Shear modulus and Debye temperature calculated for crystals that contain carbon

For 13 crystals that contain carbon, the shear modulus and Debye temperature were calculated with PET-OMat-S using UPET 0.3.1 and are given below. The mean atomic mass is derived from the composition and does not depend on the calculations.

| crystal | shear modulus (GPa) | mean atomic mass (u) | elastic Debye temperature (K) |
|---|---|---|---|
| Si10GeSn8C (P1) | 33.73 | 65.76 | 314 |
| Ge7C (P3m1) | 43.49 | 65.05 | 348 |
| TaMo3CN (Cm) | 80.03 | 82.47 | 391 |
| HfNbSiC (P4/mmm) | 78.04 | 77.87 | 406 |
| TaNbC2 (Pmm2) | 103.39 | 74.47 | 460 |
| AlWC2 (P-6m2) | 85.82 | 58.71 | 472 |
| Si14GeC (P3m1) | 57.12 | 29.86 | 580 |
| Zr2Hf2C3N (R-3m) | 166.18 | 73.68 | 585 |
| Ta3CrCN3 (Pm) | 203.25 | 81.11 | 599 |
| HfNb2C3 (Immm) | 168.63 | 66.72 | 614 |
| TaCr4C5 (R-3m) | 137.40 | 44.90 | 648 |
| Si8Ge3C5 (Cm) | 85.20 | 31.41 | 653 |
| Si2SnC3 (P6_3mc) | 126.42 | 35.15 | 736 |

Of the crystals listed, Ta3CrCN3 has the highest shear modulus (203.25 GPa) and Si10GeSn8C the lowest (33.73 GPa). Crystals with a higher shear modulus mostly have a higher Debye temperature as well. Zr2Hf2C3N does not follow this tendency: its shear modulus is higher than that of Si8Ge3C5 (166.18 GPa compared with 85.20 GPa), yet its Debye temperature is lower (585 K compared with 653 K). A similar shear modulus does not imply a similar Debye temperature: AlWC2 and Si8Ge3C5 have 85.82 GPa and 85.20 GPa in the first, but 472 K and 653 K in the second. Averaged over the 4 crystals that contain germanium, the shear modulus is 54.88 GPa, compared with 127.68 GPa for the rest.